# Table: net spin moments per atom of crystals that contain oxygen

We calculated net spin moments per atom for 13 crystals that contain oxygen. The method was r2SCAN and the program was VASP. The results are collected in the table below. The crystal structures were relaxed beforehand with PBE+U, a different method from the one used for these values. One column needs no calculation at all. The mean atomic mass comes straight from the chemical formula.

```
crystal,structure,mean atomic mass (u),net moment per atom (μB)
Ba2MnIn2O6,I4/mmm,60,0.393
Ba2AlCoO5,Imma,49,0.000
LaCrO3,Pnma,48,0.000
BaY2Ni2O7,I4/mmm,45,0.166
Sr2CrCu2O5,Immm,43,0.000
CoNiSnO4,Imma,43,0.143
Cs2Fe2Si2O7,P-31m,42,0.002
V3AgO2F6,P2_1/c,34,0.500
KFeSe2O8,P321,32,0.417
CrAgS2O8,C2/m,29,0.250
Ca3NiO4F,I4/mcm,29,0.000
K2V6O13,C2/m,28,0.286
SrNiC2O6,R-3m,27,0.000
```

The net spin moment per atom does not follow the mean atomic mass in any obvious way. Neither one rises or falls with the other across the table.